### Distance to the site's neighbours, change in volume per atom and density of states near the Fermi level of point defects in crystals that contain hafnium

For 14 point defects in crystals that contain hafnium, distance to the site's neighbours, change in volume per atom and density of states near the Fermi level were calculated with PBE, using GPAW 26.7.0. The results are tabulated below.

```
crystal     crystal structure                                        defect  mean distance to neighbours (Å)  change in volume (%)  DOS within 0.4 eV of the Fermi level (states/eV per atom)
HfTiC2                   Pmmn                    Mo-doped, cell of 32 atoms                           2.2143                 −0.20                                                      0.227
HfTa2C3                 P-3m1                     W-doped, cell of 24 atoms                           2.2484                 −1.62                                                      0.304
HfTiN2                  P-3m1                                         25% C                           2.2514                  2.41                                                      0.330
HfNbAlC                 P-3m1                                        25% Sc                           2.2694                  0.40                                                      0.408
HfTaNbC3                 P3m1                    Zr-doped, cell of 24 atoms                           2.2982                  1.12                                                      0.283
HfC                    I4/mmm  25% N, +1% biaxial strain in the (001) plane                           2.3249                 −0.73                                                      0.176
HfB2                   P6/mmm                                      12.5% Mg                           2.5148                 −0.34                                                      0.127
HfAl2             cubic Laves                                      6.25% Au                           2.6195                  0.19                                                      0.388
Zr2HfTiSi4                 Pm                                        25% Nb                           2.7208                 −1.81                                                      0.372
Hf2S                 P6_3/mmc                    Br-doped, cell of 24 atoms                           2.7577                  1.06                                                      0.504
Hf2Al3Cu                 R-3m                    Pb-doped, cell of 24 atoms                           2.7597                  2.49                                                      0.633
HfTiSi2                Pmc2_1                    Ag-doped, cell of 32 atoms                           2.7824                  0.99                                                      0.418
ZrHfGa3Au                 R3m                    Sn-doped, cell of 24 atoms                           2.7829                  1.87                                                      0.561
Hf5Ge3               P6_3/mcm                                      16.7% Al                           2.9457                  0.80                                                      0.523
```

At the top of the density of states near the Fermi level range is Pb-doped Hf2Al3Cu with 0.633 states/eV per atom. At the bottom is HfB2 with 12.5% Mg with 0.127 states/eV per atom. The table shows a tendency for distance to the site's neighbours to follow density of states near the Fermi level. Crystals with a higher density of states near the Fermi level mostly have a larger distance to the site's neighbours. W-doped HfTa2C3 and HfB2 with 12.5% Mg go against this tendency. W-doped HfTa2C3 has the higher density of states near the Fermi level (0.304 states/eV per atom against 0.127 states/eV per atom), yet its distance to the site's neighbours is smaller: 2.2484 Å against 2.5148 Å. Averaged over the 5 crystals that contain carbon, density of states near the Fermi level is 0.280 states/eV per atom. Over the remaining crystals it is 0.428 states/eV per atom.